# Crystals of four elements, band gaps

For 8 crystals of four elements I computed the band gaps using PBE as implemented in GPAW 26.7.0. The values are collected below. Before these calculations I relaxed the structures with PBE+D3(BJ). I did not calculate the mean atomic mass. It comes from the chemical formula alone.

| crystal | structure | band gap (eV) | mean atomic mass (u) |
|---|---|---|---|
| Al4TeSe2S | P3m1 | 0.565 | 53.19 |
| Ti4Te2Se5S | Pm | 0.000 | 72.80 |
| Ga4TeSe2S | P3m1 | 0.357 | 74.56 |
| Ti2Te2SeS | P3m1 | 0.000 | 76.99 |
| ZrHfTeS3 | Cm | 0.000 | 82.25 |
| In4TeSe2S | P3m1 | 0.212 | 97.11 |
| WMoTeSe3 | Pmc2_1 | 0.732 | 107.38 |
| BiSbTeSe2 | R3m | 0.339 | 123.26 |

I see no clear relation between the mean atomic mass and the band gap in this table. Calculations like these do not show whether all of these crystals can be made, and some of them exist only on paper.